### Calculated transverse speed of sound and bulk modulus for crystals that contain barium

The table below lists transverse speed of sound and bulk modulus for 9 crystals that contain barium, calculated with PBEsol in GPAW 26.7.0.

| crystal | transverse speed of sound (km/s) | bulk modulus (GPa) |
|---|---|---|
| Ba3Sr (Fm-3m) | 1.297 | 10.18 |
| Ba3GeO (Pm-3m) | 2.244 | 41.94 |
| BaSrMo2O8 (I-4) | 2.427 | 67.09 |
| Ba3GeS4 (Pm-3m) | 2.444 | 49.31 |
| BaNa2S2 (P-3m1) | 2.631 | 37.03 |
| Ba2ZnTeO6 (Fm-3m) | 2.976 | 132.06 |
| Ba2TiPbO6 (Fm-3m) | 3.430 | 149.00 |
| BaSrHf2O6 (P4/mmm) | 3.626 | 172.92 |
| BaTaNO2 (P4/mmm) | 3.884 | 202.02 |

Bulk modulus is highest for BaTaNO2 (202.02 GPa) and lowest for Ba3Sr (10.18 GPa). In most pairs of crystals, the one with the higher transverse speed of sound also has the higher bulk modulus. Compare BaNa2S2 and BaSrMo2O8: BaNa2S2 has the higher transverse speed of sound (2.631 km/s, 2.427 km/s), yet its bulk modulus of 37.03 GPa is lower than that of BaSrMo2O8, 67.09 GPa. Of the crystals, 6 contain oxygen. Their bulk modulus averages 127.50 GPa, against 32.17 GPa for the remainder.